For 12 films with (110) faces, the surface energy, density of states near the Fermi level and net spin moment per atom were calculated with PBEsol in Quantum ESPRESSO and are given in the table.

```
crystal         crystal structure    film  surface energy (J/m²)  DOS within 0.2 eV of the Fermi level (states/eV per atom)  net moment per atom (μB)
NiPt(110)                  P4/mmm   9.5 Å                   2.46                                                      1.547                      0.57
Al2FeIr(110)              Heusler   6.2 Å                   2.34                                                      1.113                      0.49
FeNiPt2(110)                 Pmmm   8.6 Å                   2.04                                                      1.075                      1.11
Fe(110)                       bcc   5.9 Å                   2.89                                                      1.070                      2.56
Co3Pd(110)                   Pmmm   8.3 Å                   2.11                                                      0.990                      1.44
AlFe2Co(110)               P4/mmm   7.7 Å                   2.34                                                      0.984                      1.54
BeCo(110)               CsCl type  14.5 Å                   3.08                                                      0.975                      0.25
Fe3CoNiPt(110)               P4mm   5.6 Å                   2.55                                                      0.864                      1.95
V2AlFe3(110)               P4/mmm   8.0 Å                   2.71                                                      0.798                      0.00
Al2CoCu(110)               P4/mmm   8.0 Å                   1.79                                                      0.537                      0.04
BaMnAu2(110)               P4/mmm   4.9 Å                   0.50                                                      0.525                      1.19
MnAu4(110)                   I4/m  13.6 Å                   1.45                                                      0.385                      0.85
```

Sorting by net spin moment per atom gives no recognisable order in density of states near the Fermi level. The largest net spin moment per atom in the table belongs to Fe(110) (2.56 μB), the smallest to V2AlFe3(110) (0.00 μB).